### Calculated band gap and density of crystals that contain oxygen

In this example we look at 10 crystals that contain oxygen. For each of them the table gives the band gap and density, all calculated with r2SCAN using VASP 6.6.1.

| crystal | band gap (eV) | density (g/cm³) |
|---|---|---|
| SrZr2PbO6 (Fm-3m) | 3.452 | 6.7 |
| Zr2HfTiO8 (P-1) | 2.924 | 6.1 |
| NaLaCo4O8 (F-43m) | 1.670 | 5.7 |
| Ta2CuO6 (P-42_1m) | 0.562 | 8.4 |
| TaNbGa2O8 (P2) | 3.721 | 7.0 |
| CaGe2PbO6 (Fm-3m) | 0.667 | 7.4 |
| ZnAl2O4 (spinel) | 4.777 | 4.6 |
| GeO2 (I4/mmm) | 3.726 | 2.7 |
| NaLaO2 (R-3m) | 4.678 | 5.0 |
| Zr2HfTiO8 (Cmm2) | 3.002 | 6.1 |

Of all the crystals listed, ZnAl2O4 has the largest band gap (4.777 eV) and Ta2CuO6 the smallest (0.562 eV). The band gap and the density generally move in opposite directions here: where the band gap is larger, the density is usually lower.

An exception can be found in TaNbGa2O8 and NaLaCo4O8. With 3.721 eV, TaNbGa2O8 has a larger band gap than NaLaCo4O8 with 1.670 eV, yet its density (7.0 g/cm³) is higher than the density of NaLaCo4O8 (5.7 g/cm³). A similar band gap does not guarantee a similar density, as TaNbGa2O8 and GeO2 show. With 3.721 eV and 3.726 eV, their band gap hardly differs, but the density is 7.0 g/cm³ and 2.7 g/cm³ respectively.